Calculations with VASP 6.6.1 at the r2SCAN level yielded the electron affinity, ionisation energy and minimum direct gap reported below for 16 sheets that contain oxygen.

```
crystal                      form  electron affinity (eV)  ionisation energy (eV)  minimum direct gap (eV)
Cs2O                 single layer                   0.771                     1.7                    1.347
K2O                  single layer                   0.918                     1.7                    0.947
ZnH2O2               single layer                   1.125                     4.0                    2.904
AlClO                single layer                   1.316                     8.2                    7.190
ZrHfO4               single layer                   3.154                     8.2                    5.195
ZrO2                 single layer                   3.222                     8.2                    5.269
Tl2O      turned 180°, Tl over Tl                   3.914                     4.8                    0.916
TaIBrO               single layer                   4.055                     5.3                    1.356
BiBrO                single layer                   4.755                     7.6                    3.353
ZnMoTeO6             single layer                   4.759                     8.1                    3.550
WO2                  single layer                   5.120                     6.6                    2.106
GeSnO4               single layer                   5.213                     8.8                    3.759
PtO2                 single layer                   5.309                     7.3                    2.514
ZrMo2O8              single layer                   5.494                     9.2                    3.801
TiO2                 single layer                   5.555                     8.7                    3.358
CdMoSO6              single layer                   5.813                     9.1                    3.337
```

The electron affinity ranges from 0.771 eV for Cs2O to 5.813 eV for CdMoSO6. In general, a larger electron affinity goes along with a higher ionisation energy in this set.

Not all pairs follow the trend. For WO2, the electron affinity is larger than for AlClO (5.120 eV against 1.316 eV), while the ionisation energy of WO2 (6.6 eV) is lower than that of AlClO (8.2 eV). Averaged over the 3 crystals that contain molybdenum, the electron affinity is 5.355 eV, compared with 3.417 eV for the others.